## Results for crystals of four elements: maximum atomic spin moments

This table holds calculated maximum atomic spin moments for 18 crystals of four elements. The calculations used PBEsol and were run in GPAW. The mean atomic mass is not a calculated result. It follows from the formula.

| crystal | structure | max. spin moment of an atom (μB) | mean atomic mass (u) |
|---|---|---|---|
| NbRuBr2N2 | P-6m2 | 2.6 | 63.6 |
| V6Ge7Pb2C | P3m1 | 1.8 | 77.5 |
| ZrHfV2S8 | P1 | 1.1 | 52.3 |
| NbCr2AlTe6 | R3 | 2.5 | 98.9 |
| BaSrMn2O6 | P-6m2 | 2.7 | 43.1 |
| LiMnBe3Au3 | R3 | 3.5 | 85.0 |
| TiTa2VSe8 | C2/m | 1.4 | 91.0 |
| Al4CoCu2Pt | Cmmm | 0.5 | 61.1 |
| MgMnCo2Ag2 | P2_1/m | 2.6 | 68.8 |
| Fe2PbS2O | Pmmn | 2.5 | 66.5 |
| Co5Ru2Si2Ge2 | P3m1 | 1.3 | 63.5 |
| Li2FeSiO4 | I-42m | 3.3 | 20.2 |
| VCoNi3Pd3 | P-4m2 | 1.9 | 75.7 |
| Mn6GeSnC2 | P4/mmm | 1.0 | 54.5 |
| NbCrCN | P4/mmm | 2.2 | 42.7 |
| K4MgNi3F12 | Im-3m | 1.7 | 29.2 |
| AlCoCuRh | F-43m | 0.9 | 63.1 |
| TiTaAl8Co2 | Imm2 | 0.2 | 46.9 |

In this table the mean atomic mass and the maximum atomic spin moment show no clear relation. Compare NbRuBr2N2 (mean atomic mass 63.6 u, maximum atomic spin moment 2.6 μB) with AlCoCuRh (mean atomic mass 63.1 u, maximum atomic spin moment 0.9 μB). The mean atomic masses are close, the maximum atomic spin moments clearly differ. Not all of these crystals are known to be makeable. The calculations do not settle this, and some exist only on paper.